## Crystals that contain germanium: mean nearest-neighbour distance and formation energy

This section reports calculated mean nearest-neighbour distance and formation energy for 11 crystals that contain germanium. All values come from PET-OMat-S calculations carried out in UPET.

```
crystal         structure  mean nearest-neighbour distance (Å)  formation energy (eV/atom)
Co2NiGe6            P-3m1                                 2.44                       -0.16
Pd3Pt2IrGe3            Pm                                 2.52                       -0.39
PdWGe2               P2_1                                 2.57                       -0.07
Si2Ge2SnC           I-4m2                                 2.26                        0.39
Ge7Sn                  Cm                                 2.51                        0.02
CoAuGe2            Pmn2_1                                 2.45                        0.01
La2Zn3Ni3PdGe3       P3m1                                 2.64                       -0.48
Si5Ge6Sn               Pm                                 2.43                        0.05
Ge2BiSb3S8           C222                                 2.73                       -0.16
CuGe2                Fmmm                                 2.63                        0.13
La2CdGe              Amm2                                 3.04                       -0.55
```

There is a general tendency for the mean nearest-neighbour distance to be smaller where the formation energy is higher, although the pattern is not strict. An exception is CuGe2 compared with Co2NiGe6: although the formation energy of CuGe2 is higher (0.13 eV/atom against -0.16 eV/atom), its mean nearest-neighbour distance is larger (2.63 Å against 2.44 Å).